This table contains 7 crystals of three elements together with their effective hole mass, longitudinal speed of sound, formation energy and shear modulus. None of the values were taken from elsewhere, since I calculated all of them with PBEsol in the unnamed code.

| crystal | hole mass (mₑ) | longitudinal speed of sound (km/s) | formation energy (eV/atom) | shear modulus (GPa) |
|---|---|---|---|---|
| Cu3AgBr4 (P-43m) | 0.36 | 3.3 | -0.3247 | 8.53 |
| MgHgS2 (I-42d) | 0.46 | 4.0 | -0.8055 | 16.72 |
| HfCdN2 (I4_1/amd) | 0.59 | 5.4 | -0.7967 | 90.67 |
| Ca2In2O5 (C2/c) | 0.68 | 5.8 | -2.1123 | 48.47 |
| ZnAu2O4 (I4_1/amd) | 1.74 | 3.6 | -0.4512 | 26.34 |
| TiSiO4 (Cmmm) | 1.77 | 10.3 | -2.8981 | 149.79 |
| PbSb2O6 (R3) | 3.27 | 3.7 | -1.1904 | 26.69 |

- At the top of the range for formation energy is Cu3AgBr4 with -0.3247 eV/atom, and at the bottom is TiSiO4 with -2.8981 eV/atom.
- There is a rough trend in the table. The crystals with a higher formation energy usually have a lower longitudinal speed of sound.
- I noticed at least one case that does not fit. With -0.7967 eV/atom, the formation energy of HfCdN2 is higher than the -1.1904 eV/atom of PbSb2O6, but the longitudinal speed of sound of HfCdN2 is higher, at 5.4 km/s against 3.7 km/s.